The table contains 9 crystals that contain fluorine together with their shear modulus and transverse speed of sound, which were calculated with PBEsol in Quantum ESPRESSO 7.5.

```
crystal                   shear modulus (GPa)  transverse speed of sound (km/s)
KLiF2 (P4/mmm)                          23.55                             3.165
Na2ClF (P4/mmm)                         19.19                             2.882
FeF2 (rutile)                           33.06                             2.753
K2ClF (P4/mmm)                          12.42                             2.394
KCdF3 (cubic perovskite)                21.94                             2.317
K3TeF (Pm-3m)                           15.21                             2.218
NaAsF6 (Fm-3m)                           8.40                             1.800
Rb2ClF (P4/mmm)                         10.16                             1.798
Rb2BrF (P4/mmm)                          8.79                             1.616
```

FeF2 had the highest shear modulus of all the crystals, 33.06 GPa, whereas the shear modulus of NaAsF6 was the lowest, 8.40 GPa. I found that a higher shear modulus usually went together with a higher transverse speed of sound. FeF2 and KLiF2 went against this. With 33.06 GPa, FeF2 had a higher shear modulus than KLiF2, which had 23.55 GPa. Even so, the transverse speed of sound of FeF2, 2.753 km/s, was lower than that of KLiF2, 3.165 km/s. Going down the group in the series Na2ClF 19.19 GPa, K2ClF 12.42 GPa, Rb2ClF 10.16 GPa, the shear modulus fell each time.